We ran PBEsol calculations in VASP for 9 tellurium vacancies and report their maximum shift of a host atom and gap between filled and empty levels in the following table.

```json
[
  {"crystal": "Sn2TeSe", "crystal structure": "R-3m", "defect": "Te vacancy, cell of 27 atoms", "max. shift of a host atom (Å)": 0.40, "gap between filled and empty levels (eV)": 0.00},
  {"crystal": "HgTe", "crystal structure": "zinc blende", "defect": "Te vacancy, cell of 31 atoms", "max. shift of a host atom (Å)": 0.60, "gap between filled and empty levels (eV)": 0.00},
  {"crystal": "Ge3SnTe4", "crystal structure": "Cm", "defect": "Te vacancy (site 1 of 3), cell of 23 atoms", "max. shift of a host atom (Å)": 3.11, "gap between filled and empty levels (eV)": 0.00},
  {"crystal": "Be4TeO7", "crystal structure": "F-43m", "defect": "Te vacancy, cell of 47 atoms", "max. shift of a host atom (Å)": 0.29, "gap between filled and empty levels (eV)": 0.07},
  {"crystal": "Zn3Te2S", "crystal structure": "P3m1", "defect": "Te vacancy (site 3 of 4), cell of 35 atoms", "max. shift of a host atom (Å)": 0.69, "gap between filled and empty levels (eV)": 0.15},
  {"crystal": "ScBiSb2Te6", "crystal structure": "–", "defect": "Te vacancy (site 3 of 6), sheet, cell of 19 atoms", "max. shift of a host atom (Å)": 0.69, "gap between filled and empty levels (eV)": 0.30},
  {"crystal": "BiSbTe2Se", "crystal structure": "–", "defect": "Te vacancy (next to 2 Bi and 1 Sb), sheet, cell of 19 atoms", "max. shift of a host atom (Å)": 0.23, "gap between filled and empty levels (eV)": 0.47},
  {"crystal": "Cd3Te2Se", "crystal structure": "P3m1", "defect": "Te vacancy (site 4 of 4), cell of 35 atoms", "max. shift of a host atom (Å)": 0.88, "gap between filled and empty levels (eV)": 0.51},
  {"crystal": "Mg2CdHgTe4", "crystal structure": "Cm", "defect": "Te vacancy (next to 2 Cd and 2 Mg), cell of 31 atoms", "max. shift of a host atom (Å)": 0.90, "gap between filled and empty levels (eV)": 1.23}
]
```

Sorting by the gap between filled and empty levels does not put the maximum shift of a host atom in any recognisable order here.